**Crystals that contain sulfur: volume per atom, shear modulus and longitudinal speed of sound**

The table lists the volume per atom, shear modulus and longitudinal speed of sound of 9 crystals that contain sulfur, as calculated with PBE in VASP 6.6.1.

| crystal | structure | volume per atom (Å³) | shear modulus (GPa) | longitudinal speed of sound (km/s) |
|---|---|---|---|---|
| BaSnSO6 | F-43m | 12.7 | 86.42 | 6.5 |
| AlGaIn2S6 | P-6m2 | 21.4 | 29.08 | 5.3 |
| Zr2TeSO2 | P2_1 | 17.4 | 40.30 | 5.3 |
| NaS | P-62m | 22.9 | 12.82 | 4.7 |
| BaPbSO6 | F-43m | 15.8 | 26.16 | 4.7 |
| CdZnS2 | P-4m2 | 23.0 | 23.86 | 4.6 |
| Zn5TeSe3S | Imm2 | 24.0 | 26.48 | 4.3 |
| Lu2HgS4 | spinel | 24.7 | 23.53 | 3.8 |
| VCu3Se3S | R3m | 21.9 | 21.65 | 3.7 |

The volume per atom ranges from 12.7 Å³ for BaSnSO6 to 24.7 Å³ for Lu2HgS4. The longitudinal speed of sound is mostly lower where the volume per atom is larger. An exception is formed by AlGaIn2S6 and BaPbSO6: the volume per atom of AlGaIn2S6 (21.4 Å³) is larger than that of BaPbSO6 (15.8 Å³), yet its longitudinal speed of sound (5.3 km/s) is higher than that of BaPbSO6 (4.7 km/s). Averaged over the 3 crystals that contain oxygen, the volume per atom is 15.3 Å³. For the other crystals the average is 23.0 Å³.

Slightly too low densities are usually obtained with PBE, since its volumes are slightly larger than measured. Whether each of these crystals can actually be made is not shown by such calculations, and some are known only on paper.